## Calculated mean nearest-neighbour distance, density and formation energy of crystals that contain gallium

The table lists the mean nearest-neighbour distance, density and formation energy of 8 crystals that contain gallium. All values were calculated with PBEsol in Quantum ESPRESSO. Limitation: the calculations say nothing about whether the crystals can be made. Some exist only on paper.

```
crystal             mean nearest-neighbour distance (Å)  density (g/cm³)  formation energy (eV/atom)
Ga2Te5 (I4/m)                                      2.70            6.141                     −0.2102
AlGa3As3P (Pm)                                     2.41            4.625                     −0.3640
Zn2GaPN4 (I-4)                                     1.79            5.653                     −0.5633
AlGaS3 (Cm)                                        2.29            3.413                     −0.8431
CsGaRe2O6 (P4/mmm)                                 1.99            8.434                     −1.3684
NaGa2CuO4 (P-6m2)                                  1.96            5.173                     −1.4876
TiGa3O6 (R3)                                       1.94            5.855                     −2.1281
ScAlGaInO6 (R3)                                    1.96            5.542                     −2.5254
```

The mean nearest-neighbour distances and the densities of these crystals appear unrelated. The mean density is 4.527 g/cm³ for the 3 crystals that contain aluminium. For the rest it is 6.251 g/cm³.